Volume per atom, Poisson's ratio and estimated Vickers hardness of crystals that contain gallium from calculation

For 7 crystals that contain gallium, we calculated the volume per atom, Poisson's ratio and estimated Vickers hardness with PET-MAD-S 1.6, using UPET. The results are given below.

| crystal | structure | volume per atom (Å³) | Poisson's ratio | estimated Vickers hardness (GPa) |
|---|---|---|---|---|
| AlGa4P5 | Imm2 | 20.3 | 0.2427 | 7.38 |
| AlGaInBSb4 | Cm | 27.5 | 0.2594 | 4.69 |
| GaInSbAs | R3m | 28.8 | 0.2704 | 4.22 |
| Al2GaAs2P | P1 | 22.1 | 0.2501 | 6.34 |
| Ga2AsP | R3m | 21.5 | 0.2363 | 6.73 |
| AlGaInAsP2 | Pmm2 | 22.9 | 0.2636 | 5.88 |
| Ga2In2SbP3 | Fmm2 | 24.9 | 0.2659 | 5.27 |

Without exception, the order of the crystals in estimated Vickers hardness is the reverse of their order in volume per atom. Of the crystals in the table, GaInSbAs has the largest volume per atom (28.8 Å³) and AlGa4P5 the smallest volume per atom (20.3 Å³).